This table holds the band gap and effective hole mass for 13 crystals that contain yttrium. None of it is measured: the numbers were computed with r2SCAN+rVV10, using VASP 6.6.1. Before these calculations, all structures had been relaxed with r2SCAN.

```json
[
  {"crystal": "Y2Si2Se7", "structure": "C2/m", "band gap (eV)": 0.837, "hole mass (mₑ)": 0.58},
  {"crystal": "YAl2In2N5", "structure": "I-4m2", "band gap (eV)": 1.268, "hole mass (mₑ)": 0.77},
  {"crystal": "Y12SiO20", "structure": "I23", "band gap (eV)": 3.438, "hole mass (mₑ)": 1.74},
  {"crystal": "Lu3Y3Ta2O14", "structure": "C2", "band gap (eV)": 3.903, "hole mass (mₑ)": 1.76},
  {"crystal": "La2YAl3O9", "structure": "P-3m1", "band gap (eV)": 3.738, "hole mass (mₑ)": 0.85},
  {"crystal": "YAlO3", "structure": "P6_3/mmc", "band gap (eV)": 4.290, "hole mass (mₑ)": 1.21},
  {"crystal": "YCrO3", "structure": "Pnma", "band gap (eV)": 2.025, "hole mass (mₑ)": 2.62},
  {"crystal": "Y2CdSe4", "structure": "spinel", "band gap (eV)": 1.061, "hole mass (mₑ)": 0.41},
  {"crystal": "La2YAlO6", "structure": "C2/m", "band gap (eV)": 4.413, "hole mass (mₑ)": 1.36},
  {"crystal": "YSc6InN8", "structure": "C2/m", "band gap (eV)": 0.778, "hole mass (mₑ)": 0.40},
  {"crystal": "YScN2", "structure": "Pmmn", "band gap (eV)": 0.431, "hole mass (mₑ)": 0.37},
  {"crystal": "YAl4N5", "structure": "I4/mmm", "band gap (eV)": 1.147, "hole mass (mₑ)": 0.33},
  {"crystal": "YSc2AlN4", "structure": "Cm", "band gap (eV)": 0.795, "hole mass (mₑ)": 0.50}
]
```

No crystal in the table has a band gap above that of La2YAlO6 (4.413 eV) or below that of YScN2 (0.431 eV). Crystals with a larger effective hole mass tend to have a larger band gap as well, though this is a tendency and not a strict rule.

Take YCrO3 (effective hole mass 2.62 mₑ, band gap 2.025 eV) and YAlO3 (effective hole mass 1.21 mₑ, band gap 4.290 eV). The first has the larger effective hole mass, but its band gap is smaller, which goes against the trend. If we take only the 6 crystals that contain oxygen, the band gap averages 3.635 eV. Over the remaining crystals it averages 0.902 eV. These results do not show whether all the crystals here can be made. Some of them exist only on paper.